We calculate the density and Debye temperature of 12 crystals that contain lead with SevenNet-0+D3(BJ), using SevenNet, and collect the values in the table below.

```
crystal            structure  density (g/cm³)  elastic Debye temperature (K)
TaPbSbO6               F-43m              8.0                          382.0
HfTiPb2O6               Amm2              9.0                          292.5
NbAlPb2O6               Pmm2              8.3                          405.4
Al4SnPbO8                 Pm              4.7                          365.7
In2Pb2O5                Ima2              8.2                          248.0
Ba2TiPbO6              Fm-3m              7.2                          434.6
SrHf2PbO6               Imm2              9.0                          409.4
ScTaPb2O6               Amm2              8.8                          319.3
CsPbI3      cubic perovskite              4.8                           96.5
Cs2GePbCl6             Fm-3m              3.8                          166.2
SrZr2PbO6               Cmmm              6.7                          473.7
ZrAl2PbO6             P4/mmm              7.2                          579.6
```

Across these crystals, knowing the density tells little about the Debye temperature. Of all entries, ZrAl2PbO6 reaches the highest Debye temperature (579.6 K), while CsPbI3 shows the lowest (96.5 K). These results do not establish that every crystal listed can be synthesised. Some are known only as calculated structures.